Calculated values of band gap and ionisation energy across films with (010) faces

The table lists the band gap and ionisation energy of 12 films with (010) faces. We calculate all values with PBEsol in VASP.

| crystal | crystal structure | film | band gap (eV) | ionisation energy (eV) |
|---|---|---|---|---|
| AlIn2Cu3O6(010) | C2/m | 4.7 Å | 0.3 | 4.3 |
| V2O5(010) | – | 12 Å, O at the surface | 1.2 | 6.7 |
| ZrTiO4(010) | P2/c | 15.4 Å | 3.1 | 7.9 |
| SiGe(010) | C2/c | 11.8 Å, H-capped | 0.9 | 4.4 |
| Ga3InSb2AsP(010) | Cm | 4.2 Å | 1.3 | 5.1 |
| Al2BAs3(010) | Imm2 | 17.1 Å | 0.4 | 4.6 |
| CuAsS(010) | Pnma | 5.6 Å | 0.9 | 4.9 |
| Al2GaN3(010) | – | 14 Å, Al at the surface | 2.3 | 5.6 |
| Al2GaInN4(010) | Cm | 6.4 Å | 1.6 | 5.7 |
| Si3Ge(010) | Pmc2_1 | 20.1 Å, H-capped | 0.4 | 4.3 |
| AlAuAsBr(010) | Cc | 9.1 Å | 1.7 | 5.3 |
| Ge3Sn(010) | P2_1/m | 4.1 Å, H-capped | 2.4 | 5.3 |

Averaged over the 3 crystals that contain oxygen, the ionisation energy is 6.3 eV. The other crystals give a mean of 5.0 eV. The ionisation energy and the band gap follow a common trend: where the ionisation energy is higher, the band gap is usually larger too. One exception is V2O5(010): its ionisation energy is higher than that of Ge3Sn(010) (6.7 eV against 5.3 eV), yet its band gap is smaller (1.2 eV against 2.4 eV).